# Calculated band gap and effective electron mass of crystals that contain tellurium

Below are the calculated band gap and effective electron mass of 9 crystals that contain tellurium. All values come from vdW-DF-C09 calculations in SIESTA. Structural relaxation was done separately, with PBEsol, before these calculations.

| crystal | structure | band gap (eV) | electron mass (mₑ) |
|---|---|---|---|
| Pb5Te2Se2S | R3m | 0.48 | 0.12 |
| LuTlTe2 | I4/mcm | 0.91 | 0.26 |
| Zn2CdHgTe4 | R3m | 0.39 | 0.04 |
| Mg4Te3Se | Cm | 2.18 | 0.21 |
| Mg4TeSe3 | Cm | 2.15 | 0.19 |
| Zn5Te4S | R3m | 0.68 | 0.12 |
| RbLuTe2 | I4/mcm | 1.66 | 0.88 |
| Cd6Te2Se3S | Cm | 0.57 | 0.06 |
| MgTe | wurtzite | 2.62 | 0.17 |

Crystals with a larger effective electron mass mostly have a larger band gap as well. LuTlTe2 and MgTe run against this tendency. The effective electron mass is 0.26 mₑ for LuTlTe2 and 0.17 mₑ for MgTe, but the band gap of LuTlTe2, 0.91 eV, is smaller than that of MgTe, 2.62 eV.